## Mean nearest-neighbour distance and formation energy of crystals that contain bismuth

The table lists the mean nearest-neighbour distance and formation energy of 12 crystals that contain bismuth, calculated with PBEsol in GPAW.

```
crystal     structure  mean nearest-neighbour distance (Å)  formation energy (eV/atom)
BiVO4            P2/m                                 1.95                     -1.6506
Sr2FeBiO6       Fm-3m                                 2.11                     -1.8896
NbBiO4          P-4m2                                 2.12                     -1.9523
Pb2BiAsO6      P4/mmm                                 2.17                     -0.9749
Sr2ScBiO6      P4/mmm                                 2.19                     -2.4235
BaNaCeBiO6      F-43m                                 2.29                     -2.1972
AlIn2Bi2P       I-4m2                                 2.67                      0.0181
Cs2LiBiCl6     P4/mmm                                 2.81                     -1.6084
Cu2AuBi         F-43m                                 2.84                      0.2795
LuPtBi          P-43m                                 2.85                     -0.7317
GaBi           P4/nmm                                 2.95                      0.0260
Sn5Bi3            R3m                                 3.10                      0.0269
```

Compared pair by pair, the crystal whose mean nearest-neighbour distance is larger usually has the higher formation energy too. The tendency does not hold for Sr2ScBiO6 and BiVO4. Although Sr2ScBiO6 has a larger mean nearest-neighbour distance (2.19 Å against 1.95 Å), its formation energy of -2.4235 eV/atom is lower than the -1.6506 eV/atom of BiVO4. Likewise, the formation energy of BaNaCeBiO6 is lower than that of Sr2FeBiO6 (-2.1972 eV/atom against -1.8896 eV/atom), even though BaNaCeBiO6 has the larger mean nearest-neighbour distance, 2.29 Å against 2.11 Å. Of all entries, Sn5Bi3 has the largest mean nearest-neighbour distance (3.10 Å) and BiVO4 the smallest mean nearest-neighbour distance (1.95 Å). With a mean nearest-neighbour distance of 2.17 Å for Pb2BiAsO6 and 2.19 Å for Sr2ScBiO6, the two are close, yet their formation energies differ: -0.9749 eV/atom against -2.4235 eV/atom.

Not all of these crystals are necessarily possible to make, and calculations of this kind cannot decide this. Some exist only on paper.